The table below lists the elastic constant C33, Young's modulus and elastic constant C13 of 18 crystals that contain scandium, as calculated with SevenNet-l3i5+D3(BJ) in SevenNet 0.13.0. The mean atomic mass follows from the formula of each crystal and is not among the calculated results.

| crystal | structure | C33 (GPa) | mean atomic mass (u) | Young's modulus (GPa) | C13 (GPa) |
|---|---|---|---|---|---|
| ScBiO4 | I-4 | 17.16 | 53 | 15 | 7.49 |
| LuScBr2O2 | P4mm | 38.51 | 69 | 62 | 17.03 |
| La5ScO9 | R3 | 96.48 | 59 | 79 | 53.28 |
| LaScF6 | P-3m1 | 305.14 | 37 | 87 | 23.27 |
| ScZnTlO4 | R3m | 191.38 | 54 | 112 | 88.54 |
| La3ScO6 | R3 | 116.63 | 56 | 119 | 73.90 |
| LaScFeBiO6 | R3 | 92.69 | 54 | 141 | 24.16 |
| ScInO3 | R3m | 250.71 | 42 | 147 | 81.79 |
| LaY2ScO6 | R3 | 146.44 | 46 | 154 | 84.67 |
| ScIn3O6 | R3 | 208.60 | 49 | 166 | 112.39 |
| Sc2AlInO6 | P-6m2 | 241.67 | 33 | 173 | 116.14 |
| ScGa2InO6 | R3 | 220.61 | 40 | 183 | 101.18 |
| La2ScAlO6 | R-3 | 286.35 | 45 | 196 | 100.04 |
| Sr2ScNbO6 | P4/mmm | 285.99 | 41 | 210 | 72.78 |
| Sr2ScTaO6 | P4/mmm | 290.63 | 50 | 223 | 72.59 |
| YScAl2O6 | P-3m1 | 281.80 | 28 | 224 | 146.91 |
| ScInN2 | P4/mmm | 308.08 | 47 | 261 | 116.07 |
| ScAl3O6 | R3 | 355.03 | 22 | 297 | 121.35 |

By and large, Young's modulus and elastic constant C13 rise together in this table, with a higher Young's modulus usually meaning a higher elastic constant C13. The tendency has exceptions. One is Sr2ScTaO6, which has a higher Young's modulus than ScZnTlO4 (223 GPa against 112 GPa) but an elastic constant C13 of 72.59 GPa, lower than the 88.54 GPa of ScZnTlO4. The highest elastic constant C13 in the table belongs to YScAl2O6, at 146.91 GPa, and the lowest to ScBiO4, at 7.49 GPa. With a Young's modulus of 223 GPa, Sr2ScTaO6 is very close to YScAl2O6, at 224 GPa. The elastic constant C13 is another matter: 72.59 GPa for Sr2ScTaO6, 146.91 GPa for YScAl2O6. The mean elastic constant C13 is 121.11 GPa for the 4 crystals that contain aluminium and 66.37 GPa for the rest of the table.